# Change in volume per atom and distance to the site's neighbours for a set of point defects in crystals that contain tin

Calculations with PBEsol in GPAW 26.7.0 provided the change in volume per atom and distance to the site's neighbours of 8 point defects in crystals that contain tin, which are summarized in the table below.

\begin{tabular}{lrrrr}
\hline
crystal & crystal structure & defect & change in volume (\%) & mean distance to neighbours (Å) \\
\hline
Ge7SnC4 & P3m1 & 8.33\% P & 3.58 & 2.48 \\
Si4Ge7Sn & P3m1 & Sb-doped, cell of 36 atoms & 2.19 & 2.65 \\
Ge3SnSe8 & P-4 & Bi-doped, cell of 24 atoms & 1.22 & 2.75 \\
Sn4Pb2Te3Se3 & P2/m & In-doped, cell of 24 atoms & -0.53 & 3.04 \\
RbSn2AsBr2 & P-6m2 & Cl-doped, cell of 24 atoms & -0.95 & 3.21 \\
Si4Ge3Sn & Pmm2 & 25\% P, +4.5\% biaxial strain in the (010) plane & -1.02 & 2.48 \\
Si4Ge5Sn3 & P3m1 & 11.1\% Al & -1.21 & 2.45 \\
Rb2SnBr6 & Fm-3m & Ba-doped, cell of 36 atoms & -1.48 & 3.60 \\
\hline
\end{tabular}

The largest change in volume per atom in the table belongs to Ge7SnC4 with 8.33% P, at 3.58 %, and the smallest to Ba-doped Rb2SnBr6, at -1.48 %. The change in volume per atom does not follow the distance to the site's neighbours in any evident way for this set of crystals.

If the table is split into the 5 crystals that contain germanium and the remainder, the mean change in volume per atom is 0.95 % in the first group and -0.99 % in the second. A similar distance to the site's neighbours does not imply a similar change in volume per atom here. For Ge7SnC4 with 8.33% P the distance to the site's neighbours is 2.48 Å and the change in volume per atom 3.58 %, for Si4Ge5Sn3 with 11.1% Al the distance to the site's neighbours is 2.45 Å and the change in volume per atom -1.21 %.